The table that follows gathers 14 crystals of space group R3m together with their bulk modulus, density and elastic constant C13. The values are not measured but calculated, with r2SCAN as implemented in VASP. Note that only the mean atomic mass is not calculated here: it is determined by the formula.

<table>
<tr><th>crystal</th><th>mean atomic mass (u)</th><th>bulk modulus (GPa)</th><th>density (g/cm³)</th><th>C13 (GPa)</th></tr>
<tr><td>MgGeN2</td><td>31.2</td><td>147</td><td>4.345</td><td>60.52</td></tr>
<tr><td>MgSnN2</td><td>42.8</td><td>129</td><td>5.049</td><td>60.92</td></tr>
<tr><td>Al2PN</td><td>24.7</td><td>123</td><td>2.743</td><td>61.93</td></tr>
<tr><td>GaAlP2</td><td>39.7</td><td>90</td><td>3.187</td><td>42.59</td></tr>
<tr><td>GaCdAsSe</td><td>84.0</td><td>61</td><td>5.466</td><td>36.52</td></tr>
<tr><td>GaInSbP</td><td>84.3</td><td>60</td><td>5.142</td><td>29.00</td></tr>
<tr><td>GaHgSbSe</td><td>117.8</td><td>51</td><td>6.703</td><td>30.52</td></tr>
<tr><td>AlHgSbSe</td><td>107.1</td><td>50</td><td>6.040</td><td>31.45</td></tr>
<tr><td>InCdAsTe</td><td>107.4</td><td>48</td><td>5.632</td><td>29.43</td></tr>
<tr><td>Mg2TeS</td><td>52.1</td><td>46</td><td>3.115</td><td>29.73</td></tr>
<tr><td>Hg2TeSe</td><td>151.9</td><td>44</td><td>7.737</td><td>30.54</td></tr>
<tr><td>RbBrO3</td><td>42.7</td><td>23</td><td>3.962</td><td>15.15</td></tr>
<tr><td>KClO3</td><td>24.5</td><td>21</td><td>2.558</td><td>16.33</td></tr>
<tr><td>CsClO3</td><td>43.3</td><td>19</td><td>3.698</td><td>12.43</td></tr>
</table>

I find that elastic constant C13 and bulk modulus tend to rise together: where the elastic constant C13 is higher, the bulk modulus is usually higher as well. A counterexample: Hg2TeSe (elastic constant C13 30.54 GPa, bulk modulus 44 GPa) and GaInSbP (elastic constant C13 29.00 GPa, bulk modulus 60 GPa). The elastic constant C13 of Hg2TeSe is higher, yet its bulk modulus is lower. No crystal in the table exceeds MgGeN2 in bulk modulus (147 GPa), and none falls below CsClO3 (19 GPa). Averaged over the 3 crystals that contain nitrogen, the bulk modulus is 133 GPa. For the remaining crystals the mean is 47 GPa.